**Table of volume per atom, electron mean free path at 300 K, Fermi velocity and basal-plane phonon-limited resistivity at 300 K for crystals of three elements**

The table contains 10 crystals of three elements together with their volume per atom, electron mean free path at 300 K, Fermi velocity and basal-plane phonon-limited resistivity at 300 K, which were calculated with r2SCAN in the unnamed code.

```json
[
  {"crystal": "LuZrN2", "structure": "R-3m", "volume per atom (Å³)": 12.54, "electron mean free path at 300 K (nm)": 8.1, "mean Fermi velocity (×10⁵ m/s)": 8.4, "basal-plane phonon-limited resistivity at 300 K (μΩ cm)": 14.3},
  {"crystal": "HfTiN2", "structure": "R3m", "volume per atom (Å³)": 13.31, "electron mean free path at 300 K (nm)": 5.0, "mean Fermi velocity (×10⁵ m/s)": 5.0, "basal-plane phonon-limited resistivity at 300 K (μΩ cm)": 27.1},
  {"crystal": "InNiCu2", "structure": "P4/mmm", "volume per atom (Å³)": 13.34, "electron mean free path at 300 K (nm)": 11.1, "mean Fermi velocity (×10⁵ m/s)": 6.3, "basal-plane phonon-limited resistivity at 300 K (μΩ cm)": 7.2},
  {"crystal": "ZrWN", "structure": "P3m1", "volume per atom (Å³)": 13.95, "electron mean free path at 300 K (nm)": 5.6, "mean Fermi velocity (×10⁵ m/s)": 6.3, "basal-plane phonon-limited resistivity at 300 K (μΩ cm)": 27.4},
  {"crystal": "HfTiC", "structure": "R3m", "volume per atom (Å³)": 14.74, "electron mean free path at 300 K (nm)": 4.3, "mean Fermi velocity (×10⁵ m/s)": 3.2, "basal-plane phonon-limited resistivity at 300 K (μΩ cm)": 28.4},
  {"crystal": "MgNbPt2", "structure": "P4/mmm", "volume per atom (Å³)": 15.82, "electron mean free path at 300 K (nm)": 18.1, "mean Fermi velocity (×10⁵ m/s)": 6.2, "basal-plane phonon-limited resistivity at 300 K (μΩ cm)": 11.2},
  {"crystal": "TiVGe2", "structure": "P4/mmm", "volume per atom (Å³)": 16.40, "electron mean free path at 300 K (nm)": 1.7, "mean Fermi velocity (×10⁵ m/s)": 2.6, "basal-plane phonon-limited resistivity at 300 K (μΩ cm)": 108.7},
  {"crystal": "NbWMo", "structure": "I4mm", "volume per atom (Å³)": 16.42, "electron mean free path at 300 K (nm)": 25.2, "mean Fermi velocity (×10⁵ m/s)": 8.2, "basal-plane phonon-limited resistivity at 300 K (μΩ cm)": 3.6},
  {"crystal": "Zr2TiAl", "structure": "P4/mmm", "volume per atom (Å³)": 19.93, "electron mean free path at 300 K (nm)": 2.0, "mean Fermi velocity (×10⁵ m/s)": 3.3, "basal-plane phonon-limited resistivity at 300 K (μΩ cm)": 50.0},
  {"crystal": "SrAlSi", "structure": "P-6m2", "volume per atom (Å³)": 24.94, "electron mean free path at 300 K (nm)": 3.8, "mean Fermi velocity (×10⁵ m/s)": 6.0, "basal-plane phonon-limited resistivity at 300 K (μΩ cm)": 43.2}
]
```

NbWMo had the longest electron mean free path at 300 K of all the crystals, 25.2 nm, whereas the electron mean free path at 300 K of TiVGe2 was the shortest, 1.7 nm. When the crystals were compared, those with a longer electron mean free path at 300 K mostly had a lower basal-plane phonon-limited resistivity at 300 K. An exception to this was ZrWN: its electron mean free path at 300 K (5.6 nm) was longer than that of HfTiN2 (5.0 nm), but its basal-plane phonon-limited resistivity at 300 K (27.4 μΩ cm) was higher than that of HfTiN2 (27.1 μΩ cm). Splitting the table into the 4 crystals that contain titanium and the rest gave a mean electron mean free path at 300 K of 3.2 nm for the first group and 12.0 nm for the second.